All values in the table were calculated with optB88-vdW in CP2K and give the Fermi velocity, density of states near the Fermi level and density of 9 crystals that contain indium.

```
crystal   structure  mean Fermi velocity (×10⁵ m/s)  DOS within 0.2 eV of the Fermi level (states/eV per atom)  density (g/cm³)
LiIn          Fd-3m                            6.36                                                      0.242            4.878
InSnPBr         R3m                            4.67                                                      0.461            5.040
LiIn      CsCl type                           12.13                                                      0.321            5.071
InAgNF         P3m1                            3.50                                                      0.494            5.710
YIn       CsCl type                            4.25                                                      0.534            6.367
YIn3     Cu3Au type                            7.50                                                      0.441            7.126
InNi      CsCl type                            7.56                                                      0.470            9.102
InRh      CsCl type                            3.78                                                      0.674           10.509
InAu      CsCl type                           11.39                                                      0.391           11.893
```

The crystals with a higher Fermi velocity mostly have a lower density of states near the Fermi level. One exception is InNi, whose Fermi velocity (7.56 ×10⁵ m/s) is higher than that of LiIn (Fd-3m) (6.36 ×10⁵ m/s) while its density of states near the Fermi level (0.470 states/eV per atom) is higher than that of LiIn (Fd-3m) (0.242 states/eV per atom).